**Carbon vacancies in crystals that contain carbon: defect formation energy and outward shift of the neighbours**

Each of the 8 carbon vacancies in crystals that contain carbon in this table has its defect formation energy and outward shift of the neighbours given, calculated with SevenNet-l3i5+D3(BJ) in SevenNet.

```
crystal	crystal structure	defect	defect formation energy (eV)	mean outward shift of neighbours (Å)
Ti2Si3C5	R3m	C vacancy (site 4 of 5), cell of 39 atoms	0.720	0.09
ZrSnC2	P3m1	C vacancy (site 4 of 8), cell of 47 atoms	1.377	0.01
Si5SnC6	P31m	C vacancy (site 2 of 3), cell of 35 atoms	3.394	-0.03
Si4SnC5	I-4	C vacancy (next to 3 Si and 1 Sn), cell of 29 atoms	1.833	-0.05
Si3SnC4	P3m1	C vacancy (site 2 of 4), cell of 31 atoms	-0.788	-0.09
SiC	P6_3mc	C vacancy (site 1 of 2), −1.5% biaxial strain in the (0001) plane, cell of 31 atoms	2.276	-0.09
HfSiC2	Cmc2_1	C vacancy (next to 3 Hf and 1 Si), +1.5% biaxial strain in the (10-10) plane, cell of 31 atoms	0.308	-0.15
SrC2	I4/mmm	C vacancy, cell of 23 atoms	2.982	-0.60
```

The outward shift of the neighbours ranges from -0.60 Å for the C vacancy in SrC2 up to 0.09 Å for the C vacancy in Ti2Si3C5. Between the defect formation energy and the outward shift of the neighbours there is no clear pattern here. Defect energies refer to neutral defects, with atoms exchanged against the pure elements.